Here are 12 crystals of three elements. We calculated their Fermi velocity and density of states near the Fermi level with LDA, using FLEUR. The geometries here were relaxed with PBEsol first. These calculations used them as they were. The mean atomic mass is here for reference. It's fixed by the formula, not computed.

| crystal | mean Fermi velocity (×10⁵ m/s) | DOS within 0.2 eV of the Fermi level (states/eV per atom) | mean atomic mass (u) |
|---|---|---|---|
| Ti2CN (R-3m) | 6.070 | 0.33 | 30 |
| AlNiCu2 (F-43m) | 8.320 | 0.39 | 53 |
| CuSbS2 (P3m1) | 3.860 | 0.61 | 62 |
| In2CO (R-3m) | 5.034 | 0.20 | 64 |
| Ni2PI (R-3m) | 3.875 | 0.67 | 69 |
| CoCu2Ag (Pmm2) | 2.899 | 0.90 | 73 |
| Ti2CuIr (P4/mmm) | 2.068 | 0.93 | 88 |
| AgPd2Sn (P4/mmm) | 5.040 | 0.57 | 110 |
| ErNiSb (half-Heusler) | 0.439 | 3.99 | 116 |
| KGaHg2 (F-43m) | 8.646 | 0.43 | 128 |
| SiGePb2 (C222) | 10.471 | 0.49 | 129 |
| LaGaHg (P-6m2) | 4.076 | 0.78 | 136 |

The Fermi velocity and the density of states near the Fermi level mostly pull in opposite directions. The crystals with the higher Fermi velocity tend to have the lower density of states near the Fermi level. The trend isn't perfect. Compare SiGePb2 with In2CO. Fermi velocity: 10.471 ×10⁵ m/s and 5.034 ×10⁵ m/s. Density of states near the Fermi level: 0.49 states/eV per atom and 0.20 states/eV per atom. So SiGePb2 has the higher Fermi velocity, but its density of states near the Fermi level is higher. Another exception is KGaHg2 and Ti2CN. Of the two, KGaHg2 has the higher Fermi velocity, 8.646 ×10⁵ m/s to 6.070 ×10⁵ m/s. Yet the density of states near the Fermi level of KGaHg2 is higher, 0.43 states/eV per atom to 0.33 states/eV per atom. There are 3 crystals here that contain nickel. On average their density of states near the Fermi level is 1.68 states/eV per atom, against 0.58 states/eV per atom for the remaining ones.